All values in the table are calculated results: the maximum shift of a host atom, defect formation energy and outward shift of the neighbours of 10 point defects in crystals that contain titanium, obtained with MACE-MPA-0 in MACE 0.3.16.

```
crystal      crystal structure                                              defect  max. shift of a host atom (Å)  defect formation energy (eV)  mean outward shift of neighbours (Å)
SrTiGeO5                P2_1/c                        Sr vacancy, cell of 31 atoms                           0.19                         8.897                                  0.09
HfTi2GeO8                 Cmm2           O vacancy (site 1 of 4), cell of 23 atoms                           0.34                         3.799                                  0.14
Ti2NiPtSi2              Pmn2_1                        Pt vacancy, cell of 23 atoms                           0.27                         2.653                                 −0.07
TiAlWC                   P-3m1                         W vacancy, cell of 31 atoms                           0.11                         2.008                                 −0.10
Ti2NbN3                   C2/m                        Nb vacancy, cell of 23 atoms                           0.15                         1.738                                  0.01
HfTiC2                  P4/mmm                 Ti-on-Hf antisite, cell of 32 atoms                           0.04                         0.310                                 −0.04
TiVC2                   P4/mmm  C vacancy (next to 4 Ti and 2 V), cell of 31 atoms                           0.16                         0.263                                  0.10
HfTiN                   Pmn2_1                 Hf-on-Ti antisite, cell of 24 atoms                           0.07                         0.092                                  0.05
HfTi6N7                   C2/m   Hf-on-Ti antisite (site 2 of 3), cell of 28 atoms                           0.05                         0.082                                  0.03
Ti4Ni3IrSi4                 Pm   Ir-on-Ni antisite (site 3 of 3), cell of 24 atoms                           0.10                        −0.513                                  0.02
```

Most of the time, the crystals whose defect formation energy is higher are also the ones whose maximum shift of a host atom is larger. This does not hold for the Ti-on-Hf antisite in HfTiC2 and the Ir-on-Ni antisite in Ti4Ni3IrSi4, though: the defect formation energy of the Ti-on-Hf antisite in HfTiC2 is higher (0.310 eV compared with −0.513 eV), yet its maximum shift of a host atom is smaller than that of the Ir-on-Ni antisite in Ti4Ni3IrSi4 (0.04 Å compared with 0.10 Å). The defect formation energy ranges from −0.513 eV for the Ir-on-Ni antisite in Ti4Ni3IrSi4 up to 8.897 eV for the Sr vacancy in SrTiGeO5. We consider neutral defects only, with energies taken relative to the pure elements as the source and sink of atoms.